### A comparison of crystals that contain rubidium by transverse speed of sound and Poisson's ratio

For this report I calculated the transverse speed of sound and Poisson's ratio of 17 crystals that contain rubidium with SevenNet-0, using SevenNet 0.13.0, and the results are collected in the table.

```
crystal,structure,transverse speed of sound (km/s),Poisson's ratio
RbAuC2N2,R-3,0.9,0.339
RbSrAu10,P6/mmm,1.1,0.396
CsRbGeF6,F-43m,1.3,0.329
Rb2CuAuO2,C2/m,1.4,0.298
Rb2Cu3S4,Fmmm,1.4,0.353
Rb2SiF6,Fm-3m,1.6,0.305
ThRbCuS3,Cmcm,1.6,0.315
CsRbCu2O4,Amm2,1.6,0.350
RbHgF3,cubic perovskite,1.6,0.354
Rb2CuAuO4,Amm2,1.6,0.319
Rb4ClF3,Pm-3m,1.9,0.245
RbNaBeF4,P6_3,1.9,0.312
RbZnF3,cubic perovskite,2.6,0.298
RbCaCO3F,P-6m2,2.7,0.295
RbMgF3,cubic perovskite,3.1,0.249
Rb3NaMg4F12,Im-3m,3.2,0.256
CsRbSb2O6,Fm-3m,3.6,0.200
```

- As far as I can see, the Poisson's ratio tends to be lower where the transverse speed of sound is higher, with some exceptions.
- For RbHgF3 and CsRbGeF6, the relation is reversed. The transverse speed of sound of RbHgF3 is higher (1.6 km/s against 1.3 km/s), but its Poisson's ratio is higher (0.354 against 0.329).
- I found the highest Poisson's ratio for RbSrAu10, at 0.396, while the lowest belongs to CsRbSb2O6, at 0.200.